This table holds calculated minimum direct gaps for 11 crystals of three elements. The calculations used HSE06@PBE as implemented in GPAW 26.7.0. The structures used here were first relaxed with r2SCAN. The mean atomic mass requires no calculation beyond the formula.

```
crystal    structure  mean atomic mass (u)  minimum direct gap (eV)
Si3SnO8         P3m1                    28                     5.16
ZrSiO4         F-43m                    31                     6.46
CaZnO2         P-6m2                    34                     2.70
KNbO3            R3m                    36                     4.98
MgZn4O5           Cm                    37                     2.90
Al6As5P           Pm                    47                     2.09
AlInS3            Cm                    48                     2.61
Ga5In3N8        P3m1                    50                     1.46
Al5Ga3As8         P1                    59                     2.07
Ba4PdO6         R-3c                    68                     2.90
Cs3AuGe4        Pmmn                   111                     1.42
```

Range of the minimum direct gap: from 1.42 eV for Cs3AuGe4 to 6.46 eV for ZrSiO4. A higher mean atomic mass mostly goes with a smaller minimum direct gap in this table. Ba4PdO6 runs against this: its mean atomic mass is higher than that of Al6As5P (68 u against 47 u), yet its minimum direct gap is larger (2.90 eV against 2.09 eV). Averaged over the 6 crystals that contain oxygen, the minimum direct gap is 4.18 eV. Averaged over the others, it is 1.93 eV.